The table below lists the density of states near the Fermi level, volume per atom, formation energy and lattice parameter c of 9 crystals of space group I422 that contain lead, all calculated with PBE in GPAW.

| crystal | DOS within 0.2 eV of the Fermi level (states/eV per atom) | volume per atom (Å³) | formation energy (eV/atom) | c (Å) |
|---|---|---|---|---|
| AuPdPb4 | 0.46 | 25.599 | −0.1457 | 5.908 |
| AuRhPb4 | 0.54 | 24.755 | −0.0607 | 5.874 |
| AgAuPb4 | 0.39 | 26.878 | −0.0568 | 5.840 |
| HgRhPb4 | 0.59 | 26.131 | 0.0293 | 5.768 |
| CoAuPb4 | 0.81 | 24.588 | 0.1353 | 5.755 |
| NiAuPb4 | 0.56 | 24.656 | 0.0258 | 5.688 |
| HgPtPb4 | 0.41 | 27.048 | −0.0416 | 5.682 |
| CoHgPb4 | 0.89 | 26.117 | 0.2344 | 5.619 |
| NiHgPb4 | 0.51 | 26.183 | 0.1143 | 5.550 |

Of all the entries, AuPdPb4 shows the largest lattice parameter c (5.908 Å) and NiHgPb4 the smallest (5.550 Å). The lattice parameter c and the formation energy broadly run against each other here: where the first is larger, the second is usually lower. This does not hold for HgRhPb4 and HgPtPb4: the lattice parameter c of HgRhPb4 is larger (5.768 Å compared with 5.682 Å), but its formation energy is higher, 0.0293 eV/atom against −0.0416 eV/atom. The mean lattice parameter c is 5.813 Å over the 5 crystals that contain gold and 5.655 Å over the others.